## Calculated change in volume per atom and distance to the site's neighbours for point defects in crystals that contain manganese

We start from 14 point defects in crystals that contain manganese. For each of them the table gives the change in volume per atom and distance to the site's neighbours, calculated at the PET-OMat-S level with UPET 0.3.1.

```
crystal   crystal structure                      defect  change in volume (%)  mean distance to neighbours (Å)
MnSnO3                  R-3  Cr-doped, cell of 40 atoms                -1.522                            2.052
MnS2                   Pa-3                      25% Fe                -1.034                            2.274
MnSbSe2I               C2/m                    16.7% Sn                -0.471                            3.013
MnSe              rock salt  Al-doped, cell of 28 atoms                -0.358                            2.639
MnGaGe               P4/nmm  Zn-doped, cell of 24 atoms                -0.271                            2.675
ZrMn4Al8             I4/mmm                    6.25% Ga                 0.102                            2.862
Na5MnO4              Pmn2_1                     6.25% N                 0.331                            1.741
MnSbS2Br               C2/m                    16.7% Cr                 0.356                            2.552
TaMnSi                P-62m  Ga-doped, cell of 27 atoms                 0.804                            2.504
MnFe3Ni2             P4/mmm                      25% Cu                 1.008                            2.533
MnNi4Cu3             I4/mmm                    8.33% Pd                 1.208                            2.571
MnGeO3                  R-3  Au-doped, cell of 40 atoms                 1.583                            2.467
Mn3PdTe4               C2/m  Cd-doped, cell of 32 atoms                 1.714                            2.998
Mn2P                  P-62m                    11.1% Se                 2.118                            2.508
```

The distance to the site's neighbours ranges from 1.741 Å for Na5MnO4 with 6.25% N to 3.013 Å for MnSbSe2I with 16.7% Sn. For these crystals, the distance to the site's neighbours and the change in volume per atom appear to vary independently of each other. Among the crystals that contain oxygen, 3 in number, the distance to the site's neighbours averages 2.087 Å. The other crystals average 2.648 Å.